What follows is a table of band gaps for 8 crystals of space group Pm that contain selenium, computed with r2SCAN in the unnamed code. The structures were not relaxed with the same method. That step had been done with rVV10 beforehand. The mean atomic mass is fixed by the formula, so it is not something the calculations produced.

\begin{tabular}{lrr}
\hline
crystal & mean atomic mass (u) & band gap (eV) \\
\hline
HgSnTeSe & 131 & 0.000 \\
Sn4Te3Se4S & 100 & 0.000 \\
GeSnTeSe & 99 & 0.594 \\
Ge4Sn4TeSe7 & 90 & 0.914 \\
CrMoSe6 & 78 & 0.000 \\
Ge7SnSe7S & 76 & 0.924 \\
Ge3SnSe3S & 76 & 0.997 \\
Ge3SnSe2S2 & 70 & 1.187 \\
\hline
\end{tabular}

Among the 5 crystals that contain germanium, the band gap averages 0.923 eV, while the other crystals average 0.000 eV. The band gap and the mean atomic mass mostly move in opposite directions here, with a larger band gap usually meaning a lower mean atomic mass. An example that does not fit is GeSnTeSe, whose band gap of 0.594 eV is larger than the 0.000 eV of CrMoSe6, while its mean atomic mass, at 99 u, is higher than the 78 u of CrMoSe6.